Density and volume per atom of crystals of space group P4_2/mnm

Calculated quantities: density and volume per atom. Set: 9 crystals of space group P4_2/mnm. Method: r2SCAN. Program: the unnamed code. Unlike the other quantities, the mean atomic mass requires no calculation of the crystal. It is fixed by the formula.

| crystal | density (g/cm³) | volume per atom (Å³) | mean atomic mass (u) |
|---|---|---|---|
| SnSe2 | 5.5 | 27.81 | 92 |
| HfO2 | 9.3 | 12.57 | 70 |
| SrO | 3.8 | 22.59 | 52 |
| SnO2 | 6.9 | 12.08 | 50 |
| ZnO | 5.5 | 12.34 | 41 |
| TiO2 | 4.2 | 10.40 | 27 |
| MgC2 | 2.1 | 12.74 | 16 |
| N | 1.0 | 22.99 | 14 |
| Be | 1.9 | 8.01 | 9 |

The data show a tendency for a higher density to go with a higher mean atomic mass. The tendency does not hold for ZnO compared with SrO. Although the density of ZnO is higher (5.5 g/cm³ against 3.8 g/cm³), its mean atomic mass, 41 u, is lower than the 52 u of SrO. Although the atoms of SrO are heavier on average than those of ZnO, SrO has the lower density. Its atoms take up more room, 22.59 Å³ compared with 12.34 Å³, and this outweighs the higher mass. Averaged over the 5 crystals that contain oxygen, the density is 5.9 g/cm³. Averaged over the rest, it is 2.6 g/cm³. The highest density in the table belongs to HfO2 (9.3 g/cm³), the lowest to N (1.0 g/cm³).